Overview of band gap, effective hole mass and effective electron mass in crystals that contain calcium

This table collects 6 crystals that contain calcium. Their band gap, effective hole mass and effective electron mass were calculated with VASP at the r2SCAN+rVV10 level. The geometries going into these calculations come from a prior relaxation with PBEsol. The mean atomic mass is not a calculated result. It follows directly from the formula.

| crystal | band gap (eV) | mean atomic mass (u) | hole mass (mₑ) | electron mass (mₑ) |
|---|---|---|---|---|
| CaLiP (P-62m) | 1.7 | 26.0 | 0.35 | 0.386 |
| CaZnS2 (Pmmn) | 2.7 | 42.4 | 0.49 | 0.484 |
| Ca2Zn2SO3 (Pmm2) | 1.8 | 36.4 | 0.50 | 0.324 |
| CaF2 (fluorite) | 7.9 | 26.0 | 1.95 | 0.562 |
| Rb3Ca2Cl7 (I4/mmm) | 5.6 | 48.7 | 2.13 | 0.450 |
| CaPbF4 (R-3m) | 4.9 | 53.9 | 4.36 | 0.576 |

Among the crystals in the table, CaF2 has the largest band gap at 7.9 eV, and CaLiP has the smallest at 1.7 eV. Looking at effective hole mass and band gap side by side, most crystals with a larger effective hole mass also show a larger band gap. The trend does not hold for CaPbF4 and CaF2. CaPbF4 has a larger effective hole mass than CaF2 (4.36 mₑ and 1.95 mₑ). Its band gap of 4.9 eV is still smaller than the 7.9 eV of CaF2.